# Crystals of space group P6/mmm: volume per atom and density

For 11 crystals of space group P6/mmm, the volume per atom and density were computed with BLYP, using VASP. The results are given in the table. No calculation was needed for the mean atomic mass, since it follows from the formula.

| crystal | volume per atom (Å³) | mean atomic mass (u) | density (g/cm³) |
|---|---|---|---|
| B | 7.0 | 10.81 | 2.6 |
| TiB2 | 8.8 | 23.16 | 4.4 |
| Al | 18.5 | 26.98 | 2.4 |
| TiSi2 | 15.0 | 34.68 | 3.8 |
| ZrB2 | 10.6 | 37.61 | 5.9 |
| K | 76.5 | 39.10 | 0.8 |
| V | 14.1 | 50.94 | 6.0 |
| HfB2 | 10.2 | 66.70 | 10.8 |
| Zr | 23.9 | 91.22 | 6.3 |
| Nb | 19.2 | 92.91 | 8.0 |
| Hf | 22.9 | 178.49 | 12.9 |

Crystals with a higher mean atomic mass mostly have a higher density as well, though this is a tendency and not a strict rule. K and TiB2 go against this trend. K has the higher mean atomic mass of the two (39.10 u against 23.16 u), yet its density (0.8 g/cm³) is lower than that of TiB2 (4.4 g/cm³). Even though its atoms are heavier, K ends up less dense than TiB2. The reason is that each atom in K takes up more room, 76.5 Å³ compared with 8.8 Å³. Of all the crystals listed, Hf has the highest density, at 12.9 g/cm³. The lowest value belongs to K, at 0.8 g/cm³. The series TiB2 4.4 g/cm³, ZrB2 5.9 g/cm³, HfB2 10.8 g/cm³ replaces one element by the next one down its group each time. The density goes up at each step.